This section reports the work function and net spin moment per atom of 9 films with (100) faces. The values were computed at the PBEsol level using SIESTA 5.4.2. The crystal structures had been relaxed with PBE before these calculations.

```
crystal       crystal structure                    film  work function (eV)  net moment per atom (μB)
TiAu3(100)               I4/mmm                   6.4 Å                4.85                       0.0
VO2(100)               P4_2/mnm                   6.9 Å                5.66                       0.3
Ni3Pt(100)                 C2/m                  12.7 Å                5.28                       0.6
FePt2Mo(100)                  –  9 Å, Fe at the surface                4.73                       0.8
MnMo(100)                  Cmmm                  10.9 Å                3.37                       0.9
MnGaGe(100)              P4/nmm                   5.9 Å                4.52                       1.0
Fe2Ru(100)                 Fmmm                   4.3 Å                3.67                       1.9
Fe3Ni2(100)                C2/m                   5.8 Å                4.43                       1.9
MnFe6(100)                 C2/m                   4.4 Å                3.92                       2.5
```

The net spin moment per atom and the work function tend to move in opposite directions. Fe3Ni2(100) and MnMo(100) run against this tendency. Fe3Ni2(100) has the larger net spin moment per atom (1.9 μB against 0.9 μB), yet its work function is larger (4.43 eV against 3.37 eV). A mean net spin moment per atom of 1.8 μB is found for the 4 crystals that contain iron. The rest of the table gives a mean of 0.6 μB.